Computed mean nearest-neighbour distance, band gap and density for crystals that contain antimony

Using HSE06+D3 in VASP, we calculated the mean nearest-neighbour distance, band gap and density of 15 crystals that contain antimony, and the results are listed below. For mean atomic mass, the formula is all that is needed, so this column is not a calculated property.

```json
[
  {"crystal": "AlSbCl6", "structure": "C2/m", "mean nearest-neighbour distance (Å)": 2.2059, "band gap (eV)": 4.558, "density (g/cm³)": 2.328, "mean atomic mass (u)": 45.18},
  {"crystal": "AlSbBr6", "structure": "C2/m", "mean nearest-neighbour distance (Å)": 2.3713, "band gap (eV)": 3.714, "density (g/cm³)": 3.505, "mean atomic mass (u)": 78.52},
  {"crystal": "BiSb3S8", "structure": "Cm", "mean nearest-neighbour distance (Å)": 2.3340, "band gap (eV)": 1.728, "density (g/cm³)": 4.751, "mean atomic mass (u)": 69.23},
  {"crystal": "InSbSe", "structure": "Pm", "mean nearest-neighbour distance (Å)": 2.6975, "band gap (eV)": 1.415, "density (g/cm³)": 5.133, "mean atomic mass (u)": 105.18},
  {"crystal": "Bi3Sb3Te3Se4S2", "structure": "P1", "mean nearest-neighbour distance (Å)": 2.7766, "band gap (eV)": 1.180, "density (g/cm³)": 6.611, "mean atomic mass (u)": 117.00},
  {"crystal": "Sb5As3Se12", "structure": "Pm", "mean nearest-neighbour distance (Å)": 2.5337, "band gap (eV)": 1.094, "density (g/cm³)": 5.533, "mean atomic mass (u)": 89.06},
  {"crystal": "SiSbTe3", "structure": "R-3", "mean nearest-neighbour distance (Å)": 2.5838, "band gap (eV)": 0.999, "density (g/cm³)": 5.462, "mean atomic mass (u)": 106.53},
  {"crystal": "Sb2S3", "structure": "P-3m1", "mean nearest-neighbour distance (Å)": 2.6876, "band gap (eV)": 0.972, "density (g/cm³)": 4.551, "mean atomic mass (u)": 67.94},
  {"crystal": "Sb3As5Se12", "structure": "Pm", "mean nearest-neighbour distance (Å)": 2.4809, "band gap (eV)": 0.968, "density (g/cm³)": 5.393, "mean atomic mass (u)": 84.38},
  {"crystal": "Sc2Sb2Te3Se3", "structure": "Pm", "mean nearest-neighbour distance (Å)": 2.7076, "band gap (eV)": 0.680, "density (g/cm³)": 5.566, "mean atomic mass (u)": 95.31},
  {"crystal": "Sb2TeSe2", "structure": "R3m", "mean nearest-neighbour distance (Å)": 2.8878, "band gap (eV)": 0.648, "density (g/cm³)": 6.158, "mean atomic mass (u)": 105.81},
  {"crystal": "Bi2Sb2Te3S3", "structure": "Pm", "mean nearest-neighbour distance (Å)": 2.7494, "band gap (eV)": 0.569, "density (g/cm³)": 6.316, "mean atomic mass (u)": 114.05},
  {"crystal": "SbAs3Te4Se2", "structure": "Pm", "mean nearest-neighbour distance (Å)": 2.7626, "band gap (eV)": 0.475, "density (g/cm³)": 6.202, "mean atomic mass (u)": 101.49},
  {"crystal": "BiSbTe2Se", "structure": "P2/m", "mean nearest-neighbour distance (Å)": 2.9845, "band gap (eV)": 0.455, "density (g/cm³)": 7.002, "mean atomic mass (u)": 132.98},
  {"crystal": "Sb2Te2Se", "structure": "C2/m", "mean nearest-neighbour distance (Å)": 2.9066, "band gap (eV)": 0.417, "density (g/cm³)": 6.284, "mean atomic mass (u)": 115.54}
]
```

Crystals with a higher mean atomic mass tend to have a higher density as well, though there are exceptions. Exceptions exist. For InSbSe, the mean atomic mass is 105.18 u and the density 5.133 g/cm³, for Sb5As3Se12 they are 89.06 u and 5.533 g/cm³, so the mean atomic mass of InSbSe is higher while its density is lower. InSbSe is the less dense of the two even though its atoms are heavier. The reason is space: each atom takes up 34.0 Å³, against 26.7 Å³ in Sb5As3Se12. Since density is mean atomic mass over volume per atom, the extra room more than cancels the extra mass. Of the crystals listed, 8 contain tellurium. Their mean density is 6.200 g/cm³, while the others have a mean of 4.456 g/cm³. The table spans density values from 2.328 g/cm³ for AlSbCl6 up to 7.002 g/cm³ for BiSbTe2Se.